**Table of maximum zone-centre phonon frequency without LO shift, minimum optical phonon frequency and density for elemental crystals**

What follows are calculated maximum zone-centre phonon frequency without LO shift, minimum optical phonon frequency and density for 16 elemental crystals. I did the calculations in VASP at the LDA level.

```
crystal  structure  max. phonon at Γ, no LO shift (cm⁻¹)  min. optical phonon at Γ (cm⁻¹)  density (g/cm³)
Pd        P6_3/mmc                                238.22                               56             12.4
Si             R-3                                484.70                              123              2.7
Zn             hcp                                163.98                               80              8.0
Nb             hcp                                247.64                              -72              8.8
Sn        P6_3/mmc                                192.71                               26              5.8
Zr             hcp                                168.84                               54              6.9
Mg             hcp                                256.31                              129              1.9
P             Cmce                                456.17                               89              2.9
Ge            Ia-3                                256.24                               74              5.8
Au             hcp                                153.97                               42             19.6
Si        P6_3/mmc                                506.21                               95              2.4
Cu             hcp                                269.90                              113              9.6
Al        P6_3/mmc                                317.14                               80              2.8
Bi        I4_1/amd                                 80.98                               41             10.9
La             hcp                                 82.41                               21              7.1
Ge        I4_1/amd                                178.25                               73              6.6
```

The density ranges from 1.9 g/cm³ for Mg up to 19.6 g/cm³ for Au. I see a general trend: a higher maximum zone-centre phonon frequency without LO shift usually comes with a lower density. Pd and La don't fit the trend. Although Pd has the higher maximum zone-centre phonon frequency without LO shift (238.22 cm⁻¹ versus 82.41 cm⁻¹), its density is higher: 12.4 g/cm³ against 7.1 g/cm³. Cu and Sn likewise do not fit. Although the maximum zone-centre phonon frequency without LO shift of Cu is higher (269.90 cm⁻¹ versus 192.71 cm⁻¹), Cu has a density of 9.6 g/cm³, which is higher than the 5.8 g/cm³ I got for Sn. In the phonon table, I've written imaginary frequencies as negative numbers. Any negative entry therefore means the structure is not stable in this form.